Results for point defects in crystals that contain tin: substitution energy, distance to the site's neighbours and change in volume per atom

In VASP 6.6.1, we ran r2SCAN+D3(BJ) calculations on 12 point defects in crystals that contain tin. The table holds the resulting substitution energy, distance to the site's neighbours and change in volume per atom.

```
crystal    crystal structure                      defect  substitution energy (eV)  mean distance to neighbours (Å)  change in volume (%)
ZrSnS4                  P3m1  Ga-doped, cell of 24 atoms                     1.036                           2.4937                 -3.16
TiSn2S6                P-3m1  Zr-doped, cell of 36 atoms                    -3.184                           2.5638                  0.07
TiSnSe4                 P2/m  As-doped, cell of 24 atoms                     1.145                           2.6034                  2.96
ZrSnSe2S2               P3m1  As-doped, cell of 24 atoms                     2.762                           2.6737                 -1.41
TiSnSeS3                P3m1  Br-doped, cell of 24 atoms                    -0.554                           2.6890                  0.25
PtSnSe4                 P2/m  In-doped, cell of 24 atoms                     0.138                           2.7287                 -2.96
PtSnS4                 P-3m1   I-doped, cell of 24 atoms                     1.115                           2.7327                  4.59
TaSnSe2S2                 Pm  Cl-doped, cell of 24 atoms                    -1.079                           2.7568                  0.19
Sn3Se4S2                P3m1  Bi-doped, cell of 36 atoms                     1.142                           2.7731                  1.04
ZrSnSe4                P-3m1  Bi-doped, cell of 24 atoms                     1.069                           2.8272                  1.66
PtSnSe3S                P3m1  Br-doped, cell of 24 atoms                     0.093                           2.8792                  2.89
HfSnSe2S2               P3m1  Sb-doped, cell of 24 atoms                     3.524                           2.8816                  0.13
```

The highest substitution energy in the table belongs to Sb-doped HfSnSe2S2 and the lowest substitution energy to Zr-doped TiSn2S6. For these crystals, knowing the distance to the site's neighbours tells you little about the substitution energy. The 3 crystals that contain titanium have a mean substitution energy of -0.864 eV, the others one of 1.089 eV. We treat the defects as neutral and take the pure elements as the source and sink for the exchanged atoms.